The entries of the following table give the defect formation energy, maximum shift of a host atom and outward shift of the neighbours of 9 point defects in crystals that contain gold, as computed with PBE in GPAW 26.7.0.

| crystal | crystal structure | defect | defect formation energy (eV) | max. shift of a host atom (Å) | mean outward shift of neighbours (Å) |
|---|---|---|---|---|---|
| NaAuF4 | I4/mcm | Au vacancy, cell of 23 atoms | 4.994 | 1.14 | 0.069 |
| CsAuSe | Cmcm | Cs-on-Au antisite, cell of 24 atoms | -0.184 | 0.74 | 0.425 |
| CsAuBr3 | I4/mmm | Au vacancy (2-fold site), cell of 29 atoms | 1.237 | 0.43 | 0.430 |
| LaMgAlAu | F-43m | La-on-Al antisite, cell of 32 atoms | 1.092 | 0.18 | 0.148 |
| KNa2AuO2 | Pnnm | K vacancy, cell of 23 atoms | 2.500 | 0.16 | 0.145 |
| Sc3Ga8Au3 | Immm | Sc vacancy (18-fold site), cell of 27 atoms | 1.721 | 0.08 | -0.013 |
| Au2Pb | cubic Laves | Au vacancy, cell of 23 atoms | 0.535 | 0.07 | -0.060 |
| Cu3Au | Cu3Au type | Cu-on-Au antisite, cell of 32 atoms | 0.147 | 0.06 | -0.058 |
| Ga2InAu2 | P6_3/mmc | Au-on-In antisite, cell of 30 atoms | 0.647 | 0.05 | 0.002 |

- The two ends of the range in outward shift of the neighbours are marked by the Au vacancy in CsAuBr3, with 0.430 Å, and by the Au vacancy in Au2Pb, with -0.060 Å.
- In these crystals, a larger maximum shift of a host atom generally goes along with a larger outward shift of the neighbours.
- The trend does not hold for every pair. For the Au vacancy in NaAuF4 the maximum shift of a host atom is 1.14 Å, larger than the 0.43 Å of the Au vacancy in CsAuBr3, but the outward shift of the neighbours of the Au vacancy in NaAuF4 is 0.069 Å, which is smaller than the 0.430 Å found for the Au vacancy in CsAuBr3.

The energies listed are for neutral defects, where atoms are exchanged with the pure elements.